### Table of mean nearest-neighbour distance and band gap for crystals of space group P2_1/m

The table lists the mean nearest-neighbour distance and band gap of 18 crystals of space group P2_1/m, which we calculate with r2SCAN+D3(BJ) in the unnamed plane-wave code. We take the mean atomic mass from the formula, not from the calculations.

```
crystal	mean atomic mass (u)	mean nearest-neighbour distance (Å)	band gap (eV)
HfSe3	103.9	2.5309	0.5
ZrTiSe2S2	60.2	2.5002	0.3
Ga3InSe4	80.0	2.4722	1.2
ZrS3	46.9	2.3359	1.5
HfS3	68.7	2.3289	1.4
HfNbCN	74.4	2.2167	0.0
La2Si2O7	40.5	1.7556	5.5
Y2Si2O7	31.5	1.7224	6.0
Lu2Si2O7	47.1	1.7127	5.7
Sc2Si2O7	23.5	1.6889	5.2
V2O5	26.0	1.6883	1.8
Ag2CO3	46.0	1.5974	0.8
AgCNO	37.5	1.4216	3.4
SnH9C3I	20.8	1.2845	4.3
PbH9C3Cl	20.6	1.2794	4.1
SnH9C3Cl	14.2	1.2585	5.2
GeH9C3Cl	10.9	1.2304	6.0
SiH9C3Cl	7.8	1.2181	6.5
```

As a tendency, the table pairs a higher mean atomic mass with a larger mean nearest-neighbour distance. The tendency does not hold for Ag2CO3 and Y2Si2O7. Although Ag2CO3 has the higher mean atomic mass of the two, 46.0 u against 31.5 u, its mean nearest-neighbour distance of 1.5974 Å is smaller than the 1.7224 Å of Y2Si2O7.

A second exception involves AgCNO and Sc2Si2O7: AgCNO has the higher mean atomic mass (37.5 u against 23.5 u), yet its mean nearest-neighbour distance is smaller than that of Sc2Si2O7 (1.4216 Å against 1.6889 Å). The mean nearest-neighbour distance is largest for HfSe3, at 2.5309 Å, and smallest for SiH9C3Cl, at 1.2181 Å. We find nearly the same mean atomic mass for ZrS3 and Ag2CO3, 46.9 u and 46.0 u, while their values of mean nearest-neighbour distance, 2.3359 Å and 1.5974 Å, differ clearly. Down the group, the mean nearest-neighbour distance grows step by step: Sc2Si2O7 1.6889 Å, Y2Si2O7 1.7224 Å, La2Si2O7 1.7556 Å.